Formation energy, bulk modulus and band gap across a set of crystals of space group P-42m

We calculated the formation energy, bulk modulus and band gap of 11 crystals of space group P-42m with PBE, running the calculations in VASP 6.6.1. The table gathers the results.

```
crystal	formation energy (eV/atom)	bulk modulus (GPa)	band gap (eV)
Li2HgI4	-0.943	10.11	1.63
In4Sb2AsP	-0.143	43.73	0.00
Al2GaInSb4	-0.144	44.89	0.26
Al2GaInN4	-0.732	167.29	1.77
MgZn2CdSe4	-0.809	50.76	1.23
Y2GaInN4	-0.728	119.21	0.45
ScAlIn2N4	-0.654	141.30	1.36
Ga4Sb2AsP	-0.221	53.77	0.00
Al4SbAs2P	-0.400	64.94	0.63
AlGaIn2P4	-0.359	68.91	1.15
Mg2ZnCdSe4	-0.949	47.87	1.56
```

In this table, formation energy and band gap tend to pull against each other, with a higher formation energy in most cases pairing with a smaller band gap. Not every pair follows this rule. Al2GaInN4 has a higher formation energy than Mg2ZnCdSe4 (-0.732 eV/atom against -0.949 eV/atom), yet its band gap is larger: 1.77 eV against 1.56 eV. For Al2GaInN4, the formation energy is -0.732 eV/atom and the band gap is 1.77 eV. For Y2GaInN4, the formation energy is -0.728 eV/atom, close to that of Al2GaInN4, but the band gap is 0.45 eV. Calculations with PBE usually underestimate band gaps compared with measurements. We cannot tell from these calculations whether all of the crystals can be made. Some of them exist only on paper.